**Work function, net spin moment per atom and density of states near the Fermi level of films with (010) faces**

The table below gives work function, net spin moment per atom and density of states near the Fermi level for 9 films with (010) faces, all calculated with r2SCAN using the unnamed plane-wave code. Structure relaxation was done earlier with PBE, and I kept those structures here.

| crystal | crystal structure | film | work function (eV) | net moment per atom (μB) | DOS within 0.2 eV of the Fermi level (states/eV per atom) |
|---|---|---|---|---|---|
| CrSb2(010) | Pnnm | 6.9 Å | 4.856 | 1.15 | 0.44 |
| Fe6CoCu(010) | – | 8 Å, Cu at the surface | 4.750 | 2.31 | 0.64 |
| Fe3CoNiPt(010) | Amm2 | 7.4 Å | 4.648 | 2.02 | 0.86 |
| Mg3Zn4Cu2O9(010) | – | 15 Å, Cu at the surface | 5.638 | 0.11 | 0.09 |
| MnZnPd4(010) | P2_1/m | 6.2 Å | 4.607 | 0.82 | 0.34 |
| MnFe2Co(010) | Imm2 | 8.1 Å | 4.766 | 2.72 | 0.80 |
| Fe3Co(010) | Cmmm | 6.0 Å | 4.878 | 2.56 | 0.69 |
| MnCuAs(010) | Pnma | 3.7 Å | 4.000 | 1.58 | 0.49 |
| Mn2WB4(010) | Immm | 4.6 Å | 5.020 | 0.66 | 0.51 |

Where the net spin moment per atom is larger, the density of states near the Fermi level is usually higher too. One exception is CrSb2(010): its net spin moment per atom is larger than that of Mn2WB4(010) (1.15 μB against 0.66 μB), yet its density of states near the Fermi level is lower (0.44 states/eV per atom against 0.51 states/eV per atom).